Crystals with the rock-salt structure: density and volume per atom

This table holds density and volume per atom for 16 crystals with the rock-salt structure. The calculations used CHGNet 0.3.0 as implemented in the chgnet package. Mean atomic masses come from the formulas, not from the calculations.

| crystal | density (g/cm³) | volume per atom (Å³) | mean atomic mass (u) |
|---|---|---|---|
| AgF | 6.485 | 16.242 | 63.4 |
| MoC | 8.541 | 10.495 | 54.0 |
| SnS | 4.996 | 25.054 | 75.4 |
| GeS | 4.363 | 19.924 | 52.3 |
| TaB | 13.107 | 12.147 | 95.9 |
| SiPb | 7.347 | 26.589 | 117.6 |
| GaP | 4.875 | 17.149 | 50.3 |
| VC | 5.795 | 9.019 | 31.5 |
| YSb | 5.827 | 30.017 | 105.3 |
| GeTe | 6.120 | 27.165 | 100.1 |
| InP | 5.705 | 21.220 | 72.9 |
| BaS | 4.221 | 33.320 | 84.7 |
| ErAs | 8.360 | 24.051 | 121.1 |
| FeO | 5.624 | 10.607 | 35.9 |
| TbSe | 8.075 | 24.459 | 119.0 |
| NiS | 5.735 | 13.138 | 45.4 |

The volume per atom is largest for BaS, with 33.320 Å³, and smallest for VC, with 9.019 Å³. Crystals with a higher mean atomic mass mostly have a larger volume per atom as well.

Not all crystals follow this. ErAs has a higher mean atomic mass than BaS, 121.1 u against 84.7 u. Its volume per atom, 24.051 Å³, is still smaller than the 33.320 Å³ of BaS. A further case is TaB against GeS. With 95.9 u, TaB's mean atomic mass is higher than the 52.3 u of GeS. Even so, TaB's volume per atom of 12.147 Å³ is smaller than the 19.924 Å³ of GeS.